Effective electron mass, effective hole mass and band gap for a set of crystals that contain hafnium

We ran PBE calculations in CP2K for 8 crystals that contain hafnium and report their effective electron mass, effective hole mass and band gap in the following table. The relaxation of the structures was carried out with LDA, before the calculations reported here.

```
crystal	electron mass (mₑ)	hole mass (mₑ)	band gap (eV)
SrCaHf2O6 (Amm2)	0.776	1.567	4.00
Hf2TeSO2 (P2_1)	0.939	0.597	1.87
ZrHf3Te2S2O4 (P1)	0.725	0.650	1.74
Zr3HfTe2S2O4 (P1)	0.905	0.619	1.50
ZrHf3Pb4S12 (Pm)	0.694	0.543	0.98
ZrHfPb2S6 (Pmc2_1)	0.666	0.556	0.96
Zr3HfPb4S12 (Pm)	0.702	0.548	0.95
Hf2AgIrSn2 (R3m)	0.431	0.414	0.79
```

As a rule, the effective electron mass tends to be larger where the band gap is larger. Against the tendency, the effective electron mass of SrCaHf2O6 is smaller than that of Hf2TeSO2 (0.776 mₑ against 0.939 mₑ), even though SrCaHf2O6 has the larger band gap (4.00 eV against 1.87 eV). Splitting the table helps here: 4 crystals contain oxygen, with a mean effective electron mass of 0.836 mₑ, while the other crystals average 0.623 mₑ. The largest effective electron mass belongs to Hf2TeSO2, at 0.939 mₑ. The smallest belongs to Hf2AgIrSn2, at 0.431 mₑ.